Calculated mean nearest-neighbour distance, density and maximum atomic spin moment of crystals that contain gadolinium

Calculations with VASP at the PBE level yielded the mean nearest-neighbour distance, density and maximum atomic spin moment reported below for 19 crystals that contain gadolinium. The mean atomic mass requires no calculation, as it is fixed by the chemical formula. Calculations of this kind do not show whether all of these crystals can be made, and some of them exist only on paper.

| crystal | structure | mean atomic mass (u) | mean nearest-neighbour distance (Å) | density (g/cm³) | max. spin moment of an atom (μB) |
|---|---|---|---|---|---|
| GdTl3 | Cu3Au type | 193 | 3.3986 | 11.5 | 6.767 |
| GdLuIn2 | Heusler | 140 | 3.2511 | 8.8 | 6.821 |
| GdBi | rock salt | 183 | 3.2010 | 9.3 | 6.770 |
| GdYBi2 | R-3m | 166 | 3.1782 | 8.5 | 6.764 |
| KGdTeSe | R3m | 101 | 3.1007 | 5.0 | 6.763 |
| LaGdPd2Sb4 | P4mm | 125 | 2.9797 | 8.3 | 6.762 |
| GdYAs2 | R-3m | 99 | 2.9258 | 6.5 | 6.784 |
| Gd3SnC | Pm-3m | 120 | 2.6790 | 8.3 | 6.855 |
| Gd2YSbC | P4/mmm | 107 | 2.6554 | 7.5 | 6.807 |
| GdV2Ge2 | I4/mmm | 81 | 2.6386 | 7.6 | 6.826 |
| Gd2TeO2 | I4/mmm | 95 | 2.5249 | 7.8 | 6.766 |
| GdFe2Ge2 | I4/mmm | 83 | 2.5015 | 8.4 | 6.790 |
| KGdRu2S6 | P4/mmm | 59 | 2.4904 | 4.8 | 6.742 |
| GdCo2SiGe | I4mm | 75 | 2.4417 | 8.1 | 6.792 |
| Gd2O3 | P6/mmm | 72 | 2.3424 | 6.1 | 6.777 |
| GdYO3 | P3m1 | 59 | 2.3020 | 6.9 | 6.769 |
| Gd2ScAlO6 | P4/mmm | 48 | 2.0578 | 6.8 | 6.765 |
| GdAlO3 | C2/m | 46 | 1.9876 | 6.2 | 6.770 |
| GdAl2GaO6 | R3 | 38 | 1.9566 | 6.0 | 6.772 |

Among the crystals in the table, GdTl3 has the highest density (11.5 g/cm³), whereas KGdRu2S6 has the lowest (4.8 g/cm³). In general, a higher mean atomic mass goes along with a higher density in this set.

For KGdTeSe and GdYO3 the tendency does not hold. With 101 u, the mean atomic mass of KGdTeSe is higher than the 59 u of GdYO3, yet its density, 5.0 g/cm³, is lower than 6.9 g/cm³. The lower density of KGdTeSe compared with GdYO3, despite its heavier atoms, follows from its larger volume per atom, which is 33.38 Å³ for KGdTeSe and 14.11 Å³ for GdYO3. An additional exception appears for GdYAs2 and GdCo2SiGe, where the higher mean atomic mass belongs to GdYAs2 (99 u, as opposed to 75 u) even though the density of GdYAs2 is lower (6.5 g/cm³ compared with 8.1 g/cm³). The atoms of GdYAs2 take up more room than those of GdCo2SiGe (25.15 Å³ against 15.48 Å³ per atom), and this outweighs their greater mass, so that GdYAs2 is the less dense of the two.